Each of the 12 films that contain cadmium in the table has its surface energy and mean nearest-neighbour distance listed, as calculated with PET-MAD-S 1.6 in UPET.

\begin{tabular}{lrrrr}
\hline
crystal & crystal structure & film & surface energy (J/m²) & mean nearest-neighbour distance (Å) \\
\hline
Cd2PI(11-20) & P3m1 & 6.5 Å & 0.31 & 2.566 \\
Hf4CdPt(100) & C2/m & 11.5 Å & 2.63 & 2.807 \\
Cd5Se2S3(010) & Cm & 4.3 Å & 0.35 & 2.485 \\
Y4CdAs4S(11-20) & R3m & 9.0 Å & 0.71 & 2.664 \\
CdS(110) & rock salt & 5.7 Å & 0.90 & 2.667 \\
Cd4HgTe4Se(100) & Imm2 & 9.1 Å & 0.26 & 2.726 \\
CdAs2O6(11-20) & P-31m & 4.9 Å & 0.87 & 1.777 \\
Cd3Te2S(100) & I-4m2 & 6.8 Å & 0.34 & 2.655 \\
Cd4Te3Se(11-20) & R3m & 11.5 Å & 0.28 & 2.734 \\
CdCu2Sn(11-20) & P-6m2 & 6.3 Å & 0.93 & 2.543 \\
BeCdHgSe3(11-20) & P3m1 & 8.1 Å & 0.17 & 2.408 \\
CdCu2GeSe4(100) & I-42m & 14.3 Å & 0.71 & 2.381 \\
\hline
\end{tabular}

- Hf4CdPt(100) tops the table in surface energy with 2.63 J/m², while BeCdHgSe3(11-20) comes last with 0.17 J/m².
- Sorting the crystals by surface energy leaves the mean nearest-neighbour distances without a clear trend.
- Of the crystals in the table, 5 contain selenium. Their mean surface energy is 0.35 J/m², and that of the others is 0.96 J/m².